For 14 crystals that contain titanium, the band gaps were calculated with HSE06 using VASP 6.6.1, and the results are collected in the table below. The crystal structures were relaxed beforehand with PBE, a different method from the one used for the values here. Mean atomic masses are included for reference. They are fixed by the composition and do not come from the calculations.

| crystal | structure | mean atomic mass (u) | band gap (eV) |
|---|---|---|---|
| HfTiPb2O6 | Amm2 | 73.68 | 3.6 |
| Ti2SnPb3O9 | P4mm | 65.34 | 2.3 |
| TiWBi2O8 | C2 | 64.80 | 3.0 |
| BaTi2PbO6 | Fm-3m | 53.63 | 3.1 |
| Ba2ZrTiO6 | Amm2 | 50.97 | 4.3 |
| Sr2HfTiO6 | Fm-3m | 49.76 | 4.0 |
| Sr3Ti2SnO9 | P4/mmm | 41.42 | 3.3 |
| Sr2ZrTiO6 | I4/m | 41.03 | 4.1 |
| Ti4GeC3 | P-43m | 37.52 | 0.0 |
| KLaTi2O6 | Fm-3m | 36.97 | 3.2 |
| TiGe3O8 | Pmmm | 32.81 | 2.8 |
| TiC | zinc blende | 29.94 | 1.1 |
| KScTi2O6 | Amm2 | 27.58 | 4.0 |
| TiO2 | Pbcn | 26.62 | 4.0 |

In this table the mean atomic mass and the band gap vary without any obvious connection to one another. Some of the crystals considered exist only on paper, and calculations of this type give no indication of whether all of them can be made.